# Computed values: mean nearest-neighbour distance and formation energy of crystals that contain iodine

In this example, UPET and PET-OMAD-S were used to calculate the mean nearest-neighbour distance and formation energy for 15 crystals that contain iodine, and the results are collected in the table below.

<table>
<tr><th>crystal</th><th>structure</th><th>mean nearest-neighbour distance (Å)</th><th>formation energy (eV/atom)</th></tr>
<tr><td>La3CI5</td><td>P-1</td><td>2.78</td><td>-1.34</td></tr>
<tr><td>CsRbSnI6</td><td>F-43m</td><td>3.13</td><td>-1.05</td></tr>
<tr><td>Ca4SiI3Br</td><td>P-43m</td><td>3.00</td><td>-1.09</td></tr>
<tr><td>AgAu3Hg4Te4I4</td><td>Pm</td><td>2.71</td><td>-0.14</td></tr>
<tr><td>AgI</td><td>wurtzite</td><td>2.80</td><td>-0.30</td></tr>
<tr><td>Cd2P3I</td><td>C2/c</td><td>2.45</td><td>-0.27</td></tr>
<tr><td>CsBaI2Cl</td><td>Pmmm</td><td>3.38</td><td>-1.94</td></tr>
<tr><td>La2Al2I</td><td>P6_3/mmc</td><td>2.96</td><td>-0.84</td></tr>
<tr><td>CsRbPbI5Br</td><td>Imm2</td><td>3.15</td><td>-1.00</td></tr>
<tr><td>CuAgI2</td><td>P3m1</td><td>2.63</td><td>-0.26</td></tr>
<tr><td>Cs2LiInI6</td><td>P4/mmm</td><td>3.09</td><td>-1.16</td></tr>
<tr><td>Cs2InAgI6</td><td>P4/mmm</td><td>3.12</td><td>-0.98</td></tr>
<tr><td>KSr2AsI2</td><td>P-6m2</td><td>3.28</td><td>-1.44</td></tr>
<tr><td>Cs2NaInI6</td><td>P4/mmm</td><td>3.12</td><td>-1.16</td></tr>
<tr><td>NbBiAs2I2</td><td>Imm2</td><td>2.73</td><td>-0.19</td></tr>
</table>

Next, compare formation energy and mean nearest-neighbour distance. In this table, a higher formation energy usually goes along with a smaller mean nearest-neighbour distance. Exceptions do occur, such as Cs2InAgI6 compared with La3CI5. With -0.98 eV/atom against -1.34 eV/atom, Cs2InAgI6 has the higher formation energy, but its mean nearest-neighbour distance (3.12 Å) is larger than that of La3CI5 (2.78 Å). Another counterexample comes from CsRbPbI5Br and Cs2LiInI6. If you look at the formation energy, CsRbPbI5Br has the higher value (-1.00 eV/atom against -1.16 eV/atom). Now look at the mean nearest-neighbour distance. Here CsRbPbI5Br has 3.15 Å and Cs2LiInI6 has 3.09 Å, so the mean nearest-neighbour distance of CsRbPbI5Br is larger than that of Cs2LiInI6. If we average separately, the 4 crystals that contain silver reach a mean formation energy of -0.42 eV/atom, and the rest reach -1.04 eV/atom.